# Table of density and minimum direct gap for crystals of space group Imm2

This table contains calculated density and minimum direct gap for 13 crystals of space group Imm2. Method: rev-vdW-DF2. Program: VASP 6.6.1.

```
crystal    density (g/cm³)  minimum direct gap (eV)
AgNO2                4.760                      1.6
Mo2Te3Se             7.463                      0.9
VReW2S8              6.779                      1.1
W3MoTe8              9.077                      1.0
WTeSe                9.272                      1.0
VReMo2S8             5.417                      1.1
Mo2SeS3              5.486                      1.2
AlGa2N3              5.139                      2.4
WMo3Se8              7.439                      1.2
GaB7N8               2.736                      1.8
ZnCdSn2O4            5.817                      1.2
TaNbN2              11.466                      0.6
WMo3Se2S6            6.129                      1.1
```

Across the table, the minimum direct gap ranges from 0.6 eV for TaNbN2 to 2.4 eV for AlGa2N3. The table shows a tendency for the minimum direct gap to be smaller in crystals whose density is higher. Against the trend, WMo3Se8, although its density (7.439 g/cm³) is higher than that of VReMo2S8 (5.417 g/cm³), has a minimum direct gap of 1.2 eV, which is larger than the 1.1 eV of VReMo2S8. Averaged over the 4 crystals that contain nitrogen, the minimum direct gap is 1.6 eV. Over the others it is 1.1 eV.